Density, electron–phonon coupling constant and c-axis product of resistivity and mean free path computed for crystals that contain molybdenum

For 9 crystals that contain molybdenum, density, electron–phonon coupling constant and c-axis product of resistivity and mean free path were computed at the PBEsol level with the unnamed plane-wave code, as listed below.

```
crystal	structure	density (g/cm³)	electron–phonon coupling λ	c-axis product of resistivity and mean free path (×10⁻¹⁶ Ω m²)
TiMoC	I-4m2	6.8	0.38	16.5
Ti3Ru2Mo	P4/mmm	8.4	0.37	12.9
TaMoCS	P3m1	10.6	0.75	12.4
Mo2SiC	P-6m2	7.8	0.33	10.7
Ti2CuMo	P4/mmm	7.2	0.58	9.5
TaMo2	P4/mmm	12.9	0.25	8.0
TaMo5	P4/mmm	11.7	0.30	7.6
VMo2	I4/mmm	9.3	0.27	7.4
TaWMoN3	R3	13.6	0.98	6.5
```

TaWMoN3 has the highest density in the table, 13.6 g/cm³, and TiMoC the lowest, 6.8 g/cm³. A higher density tends to go with a smaller c-axis product of resistivity and mean free path in this set. Ti3Ru2Mo and Ti2CuMo go against this: Ti3Ru2Mo has the higher density (8.4 g/cm³ against 7.2 g/cm³), yet its c-axis product of resistivity and mean free path is larger, 12.9 ×10⁻¹⁶ Ω m² against 9.5 ×10⁻¹⁶ Ω m². 4 entries contain tantalum. Their density averages 12.2 g/cm³, compared with 7.9 g/cm³ for the others.